## How crystals that contain oxygen compare in density and transverse speed of sound

The density and transverse speed of sound shown for these 9 crystals that contain oxygen are calculated values, obtained with CHGNet 0.3.0 in the chgnet package.

| crystal | structure | density (g/cm³) | transverse speed of sound (km/s) |
|---|---|---|---|
| ZrHfTa2O8 | C222 | 7.6 | 1.64 |
| Ba2PbO4 | I4/mmm | 7.0 | 2.13 |
| TaNb2VO8 | P-1 | 6.2 | 2.63 |
| ZnCdO2 | Cm | 6.0 | 2.04 |
| Ba2TiO4 | I4/mmm | 5.8 | 2.74 |
| LiFeAsO4 | Pnma | 4.1 | 2.25 |
| MoO3 | P4/nmm | 4.0 | 3.48 |
| CsK2ScV2O8 | P-3m1 | 3.4 | 2.59 |
| SiO2 | P3_121 | 2.4 | 3.96 |

No other crystal in the table reaches the transverse speed of sound of SiO2, 3.96 km/s, and none falls below that of ZrHfTa2O8, 1.64 km/s. Sorting the table by transverse speed of sound reveals a broad trend: crystals with a higher transverse speed of sound mostly have a lower density. TaNb2VO8 and LiFeAsO4 do not fit the pattern. The transverse speed of sound of TaNb2VO8, 2.63 km/s, is higher than that of LiFeAsO4, 2.25 km/s, but its density is higher: 6.2 g/cm³ versus 4.1 g/cm³. A close match in transverse speed of sound does not guarantee one in density. TaNb2VO8 (2.63 km/s) and CsK2ScV2O8 (2.59 km/s) show this, with densities of 6.2 g/cm³ and 3.4 g/cm³.